**Values of defect formation energy and gap between filled and empty levels for point defects in crystals that contain aluminium**

Each of the 7 point defects in crystals that contain aluminium below is given with its defect formation energy and gap between filled and empty levels. These were calculated with PBEsol in Quantum ESPRESSO 7.5.

```
crystal      crystal structure                                             defect  defect formation energy (eV)  gap between filled and empty levels (eV)
Al2Ga3P4N                  R3m                  Ga interstitial, cell of 31 atoms                           0.5                                       0.0
AlGaSbP                   Pmm2                  Cu interstitial, cell of 33 atoms                           1.5                                       0.0
Na3AlP2                   Ibam                       Al vacancy, cell of 23 atoms                           4.4                                       0.0
Al2Ga4As3P3               P3m1   P-on-As antisite (site 3 of 3), cell of 36 atoms                          -0.2                                       0.8
AlGaIn2N4                  I-4  Al-on-In antisite (site 2 of 2), cell of 32 atoms                          -2.4                                       1.0
AlGaIn2O6                   Cm         O vacancy (next to 3 In), cell of 29 atoms                           2.7                                       1.9
AlGa2N3                 Cmc2_1                Ga-on-Al antisite, cell of 24 atoms                           1.8                                       2.5
```

The table can be split by whether the crystals contain phosphorus. The 4 that do have a mean gap between filled and empty levels of 0.2 eV. The others have a mean of 1.8 eV. No clear link between defect formation energy and gap between filled and empty levels appears in these data. All defects here are neutral. The energies refer to exchange of atoms with the pure elements.